The following table gives calculated values for 9 crystals of space group P3m1 that contain nitrogen. The effective electron mass and band gap were computed with PBE, and all runs were performed with Quantum ESPRESSO. Before the present calculations, PBEsol had been used to relax the crystal structures.

```
crystal   electron mass (mₑ)  band gap (eV)
Sc2BN3                  1.19          2.144
YAlN2                   0.25          1.819
YScN2                   0.69          1.254
YScInN3                 0.48          1.188
YGaN2                   0.15          1.018
YScGaN3                 0.36          0.807
Y2GaBN4                 0.21          0.799
GaB3P2N2                0.35          0.587
In2BN3                  0.08          0.399
```

In general, the larger the effective electron mass, the larger the band gap, with some exceptions. GaB3P2N2 and YGaN2 form an exception: the larger effective electron mass belongs to GaB3P2N2 (0.35 mₑ, compared with 0.15 mₑ), whereas its band gap (0.587 eV) is smaller than that of YGaN2 (1.018 eV).

A further exception is found for YScInN3 and YAlN2. The effective electron mass of YScInN3 is larger (0.48 mₑ against 0.25 mₑ), yet its band gap is smaller than that of YAlN2 (1.188 eV against 1.819 eV). Of the crystals in the table, Sc2BN3 has the largest band gap, at 2.144 eV, and In2BN3 the smallest, at 0.399 eV. The 4 crystals that contain gallium have a mean band gap of 0.803 eV, compared with 1.361 eV for the others.